For 10 crystals that contain indium, the minimum direct gap and volume per atom were calculated with PBEsol using the unnamed plane-wave code, and the results are given in the following table. The mean atomic mass given in the table was not a result of the calculations but followed from the chemical formula.

| crystal | structure | minimum direct gap (eV) | volume per atom (Å³) | mean atomic mass (u) |
|---|---|---|---|---|
| Cs2InBiBr6 | Fm-3m | 0.3 | 39.560 | 106.90 |
| InP | wurtzite | 0.6 | 25.375 | 72.90 |
| AlIn2P3 | P3m1 | 1.2 | 23.653 | 58.26 |
| AlIn3N4 | Cm | 0.4 | 14.106 | 53.43 |
| GaIn3O6 | R3 | 1.4 | 11.909 | 51.02 |
| In2Ge3O6 | I4/mmm | 0.9 | 14.157 | 49.41 |
| Ga3InCu4O8 | P-3m1 | 1.1 | 11.559 | 44.14 |
| AlInB2P4 | Amm2 | 0.3 | 16.594 | 35.91 |
| ScInF6 | R-3 | 6.0 | 16.189 | 34.22 |
| MgAlInO4 | R3m | 2.8 | 11.194 | 32.87 |

The largest volume per atom in the table was that of Cs2InBiBr6 (39.560 Å³), and the smallest was that of MgAlInO4 (11.194 Å³). A larger volume per atom was usually found in the crystals whose mean atomic mass was higher. This tendency did not hold for AlIn3N4 and AlInB2P4. Although AlIn3N4 had the higher mean atomic mass (53.43 u against 35.91 u), its volume per atom of 14.106 Å³ was smaller than the 16.594 Å³ of AlInB2P4. Another such case was found for GaIn3O6 and ScInF6. Of the two, GaIn3O6 had the higher mean atomic mass, at 51.02 u compared with 34.22 u for ScInF6, but its volume per atom was smaller, at 11.909 Å³ against 16.189 Å³. A mean volume per atom of 12.205 Å³ was found for the 4 crystals that contain oxygen, against 22.579 Å³ for the rest.